### A table of crystals that contain gadolinium with net spin moment per atom and formation energy

The net spin moment per atom and formation energy below are computed values. We got them with PBE+U in VASP, for 8 crystals that contain gadolinium. The mean atomic mass isn't a calculated result. It follows straight from the formula.

| crystal | net moment per atom (μB) | formation energy (eV/atom) | mean atomic mass (u) |
|---|---|---|---|
| Gd3Au3As4 (I-43d) | 0.00 | -0.82 | 136.23 |
| GdTeF (Pnma) | 0.00 | -2.86 | 101.28 |
| GdPbBi (I4_1/amd) | 0.00 | -0.46 | 191.14 |
| GdYV2O8 (I-4m2) | 0.58 | -3.19 | 39.67 |
| KGdW2O8 (C2/c) | 0.58 | -2.68 | 57.67 |
| GdGaRh5 (R-3) | 1.01 | -0.38 | 105.93 |
| Gd5Mg2As6 (Pbam) | 2.76 | -1.13 | 98.80 |
| Gd12Fe6Sn (Im-3) | 4.23 | -0.08 | 123.20 |

The formation energy runs from -3.19 eV/atom for GdYV2O8 up to -0.08 eV/atom for Gd12Fe6Sn. Put the mean atomic mass next to the formation energy. Mostly, when one goes up, so does the other. The trend isn't perfect. Compare Gd3Au3As4 with GdGaRh5. Mean atomic mass: 136.23 u and 105.93 u. Formation energy: -0.82 eV/atom and -0.38 eV/atom. So Gd3Au3As4 has the higher mean atomic mass, but its formation energy is lower.